For 8 crystals of space group C222, the density and mean nearest-neighbour distance were calculated with PBE using GPAW. The results are given in the table. The column of mean atomic masses follows from the formulas and requires no calculation of the crystals.

```json
[
  {"crystal": "AuHgPb8", "density (g/cm³)": 11.03, "mean atomic mass (u)": 205.52, "mean nearest-neighbour distance (Å)": 3.01},
  {"crystal": "AgPdSn8", "density (g/cm³)": 7.56, "mean atomic mass (u)": 116.40, "mean nearest-neighbour distance (Å)": 2.84},
  {"crystal": "Ta2NbSi6", "density (g/cm³)": 7.82, "mean atomic mass (u)": 69.26, "mean nearest-neighbour distance (Å)": 2.59},
  {"crystal": "BaCaAl2Ga6", "density (g/cm³)": 4.89, "mean atomic mass (u)": 64.97, "mean nearest-neighbour distance (Å)": 2.78},
  {"crystal": "GePb2O6", "density (g/cm³)": 4.74, "mean atomic mass (u)": 64.78, "mean nearest-neighbour distance (Å)": 1.91},
  {"crystal": "Ti2TaVSi8", "density (g/cm³)": 5.46, "mean atomic mass (u)": 46.03, "mean nearest-neighbour distance (Å)": 2.52},
  {"crystal": "Ti3Si4Ge2", "density (g/cm³)": 4.98, "mean atomic mass (u)": 44.58, "mean nearest-neighbour distance (Å)": 2.59},
  {"crystal": "Ti2CO6", "density (g/cm³)": 2.44, "mean atomic mass (u)": 22.64, "mean nearest-neighbour distance (Å)": 1.58}
]
```

- The largest mean nearest-neighbour distance in the table is found for AuHgPb8, with 3.01 Å. The smallest mean nearest-neighbour distance is that of Ti2CO6, with 1.58 Å.
- With some exceptions, the crystals with a larger mean nearest-neighbour distance are also those with a higher mean atomic mass.
- An exception is Ti3Si4Ge2: its mean nearest-neighbour distance is larger than that of GePb2O6 (2.59 Å against 1.91 Å), yet its mean atomic mass is lower (44.58 u against 64.78 u).